Mean nearest-neighbour distance, density and formation energy for a set of crystals of space group P3m1 that contain carbon

For 10 crystals of space group P3m1 that contain carbon, the table gives mean nearest-neighbour distance, density and formation energy. The values come from PBEsol calculations that I run in the unnamed plane-wave code. Unlike the other columns, the mean atomic mass follows directly from the formula.

```
crystal,mean nearest-neighbour distance (Å),density (g/cm³),mean atomic mass (u),formation energy (eV/atom)
Si2SnTe8C,2.426,3.16,100.64,0.64
Si5SnC6,1.896,4.09,27.60,-0.01
Si2Ge3C,2.192,4.42,47.68,0.40
Si5PbC6,1.900,5.06,34.97,0.16
Si4Ge5Pb2C,2.389,6.03,75.16,0.41
ZrCr3CN3,2.041,6.95,37.66,-0.51
AlWCN,1.955,8.38,59.21,-0.25
TaNb2CN2,2.214,10.39,67.80,-1.00
HfTa3Al2C2,2.346,11.39,99.92,-0.63
Hf2CrCN2,2.151,11.64,74.83,-1.20
```

Si2SnTe8C has the lowest density, 3.16 g/cm³, and Hf2CrCN2 the highest, 11.64 g/cm³. As a rule, though not a strict one, a crystal with a higher density has a lower formation energy. Against this tendency, Si4Ge5Pb2C has a higher density than Si5SnC6 (6.03 g/cm³ against 4.09 g/cm³) and yet a higher formation energy (0.41 eV/atom against −0.01 eV/atom). Averaged over the crystals that contain silicon, 5 in all, the density is 4.55 g/cm³. For the rest it is 9.75 g/cm³.